Calculated elastic constant C13 and volume per atom of crystals that contain barium

Below are 16 crystals that contain barium with their elastic constant C13 and volume per atom. All values were calculated with r2SCAN using the unnamed plane-wave code.

```
crystal,structure,C13 (GPa),volume per atom (Å³)
BaSrPCl,P4/mmm,9.63,31.71
Ba2ZrNbO6,P4/mmm,95.13,14.33
Ba3Hf2SnO9,P4/mmm,89.51,14.42
BaBe3O4,P-62c,59.11,10.79
BaCd2Sb2,P-3m1,23.41,32.78
BaSrAsCl,P4/mmm,8.62,33.02
BaAlGe,P-6m2,21.21,28.48
BaSrHfSnO6,P4/nmm,88.48,14.02
BaTaS3,P6_3/mmc,22.12,23.67
BaO,NiAs type,35.38,20.54
Ba2NbAlO6,P4/mmm,110.03,12.87
BaSrSbCl,P4/mmm,6.19,37.18
BaInBO3F2,P-62c,33.84,13.32
BaSnO2,P4mm,44.06,18.63
BaCaHf2O6,P4/mmm,79.26,14.09
BaSrBiCl,P4/mmm,5.78,38.38
```

In most cases, the crystals with a larger volume per atom show a lower elastic constant C13. Not every pair fits. The volume per atom of Ba2ZrNbO6 is larger than that of BaBe3O4 (14.33 Å³ against 10.79 Å³), and still the elastic constant C13 of Ba2ZrNbO6 is higher (95.13 GPa against 59.11 GPa). Ba3Hf2SnO9 and BaInBO3F2 also go against the trend. Ba3Hf2SnO9 has the larger volume per atom (14.42 Å³ against 13.32 Å³), yet its elastic constant C13 is higher (89.51 GPa against 33.84 GPa). On average, the elastic constant C13 is 70.53 GPa for the 9 crystals that contain oxygen and 13.85 GPa for the rest. Among these, Ba2NbAlO6 has the highest elastic constant C13 (110.03 GPa) and BaSrBiCl has the lowest elastic constant C13 (5.78 GPa). The series BaSrPCl 9.63 GPa, BaSrAsCl 8.62 GPa, BaSrSbCl 6.19 GPa, BaSrBiCl 5.78 GPa swaps one element for the next one down its group, and each time the elastic constant C13 goes down.